# Computed mean nearest-neighbour distance, ionisation energy and band gap for a set of films that contain oxygen

The table below collects the mean nearest-neighbour distance, ionisation energy and band gap for 19 films that contain oxygen. Every value comes from an r2SCAN calculation carried out in the unnamed plane-wave code.

| crystal | crystal structure | film | mean nearest-neighbour distance (Å) | ionisation energy (eV) | band gap (eV) |
|---|---|---|---|---|---|
| CuWO4(010) | P2/c | 16.6 Å | 1.85 | 7.67 | 0.38 |
| InBiO3(11-20) | R3c | 11.7 Å | 2.12 | 6.20 | 2.76 |
| Y2ScAlO6(11-20) | P-6m2 | 7.1 Å | 1.96 | 5.30 | 3.71 |
| SnO2(100) | rutile | 7.2 Å | 2.02 | 8.28 | 2.17 |
| GaBiO3(001) | Pcca | 19.8 Å | 1.90 | 4.86 | 2.34 |
| Ba2Cu2O3(100) | – | 13 Å, Ba at the surface | 1.98 | 3.48 | 2.11 |
| MgBi2O6(100) | P4_2/mnm | 9.7 Å | 2.05 | 8.17 | 0.97 |
| NbGaO4(010) | P2/c | 16.7 Å | 1.90 | 7.71 | 3.35 |
| Sc2O3(0001) | R-3c | 9.6 Å | 2.02 | 8.39 | 4.67 |
| SmClO(100) | P4/nmm | 3.9 Å | 2.42 | 6.52 | 0.97 |
| ZnMoO4(110) | P2/c | 3.6 Å | 1.79 | 7.87 | 3.62 |
| LaOF(0001) | R-3m | 13.4 Å | 2.45 | 5.79 | 4.47 |
| GaInO3(0001) | R-3 | 18.8 Å | 1.98 | 6.26 | 2.34 |
| LuTaO4(010) | Pc | 10.1 Å | 1.97 | 7.63 | 4.17 |
| Li2PdO2(010) | Immm | 3.8 Å | 1.92 | 3.95 | 1.76 |
| ZrGeO4(010) | Cmmm | 13.5 Å | 1.92 | 7.66 | 1.83 |
| GeO2(101) | rutile | 12.1 Å | 1.82 | 7.64 | 2.49 |
| CdO(10-10) | wurtzite | 12.6 Å | 2.15 | 5.67 | 0.49 |
| PbO2(010) | Pbcn | 11.9 Å | 2.12 | 7.59 | 0.47 |

In this table, the mean nearest-neighbour distance and the ionisation energy show no clear relation to each other.